## Sheets that contain selenium: band gap, ionisation energy and electron affinity

For 11 sheets that contain selenium, the band gap, ionisation energy and electron affinity were calculated with LDA using GPAW and are given below. Before the present calculations, all structures had been relaxed using PBEsol.

| crystal | band gap (eV) | ionisation energy (eV) | electron affinity (eV) |
|---|---|---|---|
| Zr2Sn2SeS7 | 0.186 | 6.65 | 6.5 |
| ZrHf4Se10 | 0.275 | 5.60 | 5.3 |
| MnBi2Se4 | 0.447 | 5.27 | 4.8 |
| SrBiSe2F | 0.671 | 5.43 | 4.8 |
| Hf2SeS3 | 0.682 | 6.11 | 5.4 |
| Sb2Se3 | 0.693 | 5.38 | 4.7 |
| WMo3Se8 | 1.527 | 5.52 | 4.0 |
| WMoSe4 | 1.541 | 5.47 | 3.9 |
| W3MoSe8 | 1.576 | 5.41 | 3.8 |
| MoSeS | 1.589 | 5.82 | 4.2 |
| As2Se2S | 1.613 | 5.30 | 3.7 |

A larger electron affinity is in general accompanied by a smaller band gap. An exception is formed by Hf2SeS3 and MnBi2Se4: Hf2SeS3 has the larger electron affinity (5.4 eV against 4.8 eV), yet its band gap is larger (0.682 eV against 0.447 eV). The mean band gap is 1.558 eV among the 4 crystals that contain molybdenum and 0.652 eV among the others. Values of band gap extend from 0.186 eV, calculated for Zr2Sn2SeS7, up to 1.613 eV, calculated for As2Se2S.